Density of states near the Fermi level and change in volume per atom of point defects in crystals that contain carbon

We calculate the density of states near the Fermi level and change in volume per atom of 14 point defects in crystals that contain carbon with PBE, using VASP, and collect the results in the table below.

```
crystal      crystal structure                                            defect  DOS within 0.4 eV of the Fermi level (states/eV per atom)  change in volume (%)
TiWPC                    P-6m2                         O-doped, cell of 32 atoms                                                       0.41                 −1.66
WMoSiC                    Pmm2  12.5% N, +0.5% biaxial strain in the (100) plane                                                       0.46                 −0.21
Zr2Hf2CN3                 R-3m                         O-doped, cell of 32 atoms                                                       0.28                  0.12
YNi2B2C                 I4/mmm                                            10% Mn                                                       0.30                  0.19
Si3GeSnC3                 P3m1                        Ga-doped, cell of 32 atoms                                                       0.13                  0.21
Si7C                      Amm2                        Al-doped, cell of 32 atoms                                                       0.14                  0.36
TaVC2                     R-3m                                          14.3% Mo                                                       0.43                  0.99
Hf5Al2C3                  R-3m                                           16.7% B                                                       0.36                  1.26
Ti3Nb3Al2C4              P-3m1                                          16.7% Sc                                                       0.32                  1.35
LiC6                    P6/mmm                         B-doped, cell of 28 atoms                                                       0.15                  1.51
VMoC                        Cm   25% Nb, +1% biaxial strain in the (11-20) plane                                                       0.50                  1.68
Ti3WC4                    R-3m                                             25% B                                                       0.38                  2.81
SiC                       Imm2                        As-doped, cell of 30 atoms                                                       0.12                  5.17
ZrHfC2                    R-3m                                             25% F                                                       0.38                 21.29
```

The change in volume per atom and the density of states near the Fermi level show no clear relation in this table. Of all crystals listed, ZrHfC2 with 25% F shows the largest change in volume per atom, at 21.29 %, while O-doped TiWPC shows the smallest, at −1.66 %.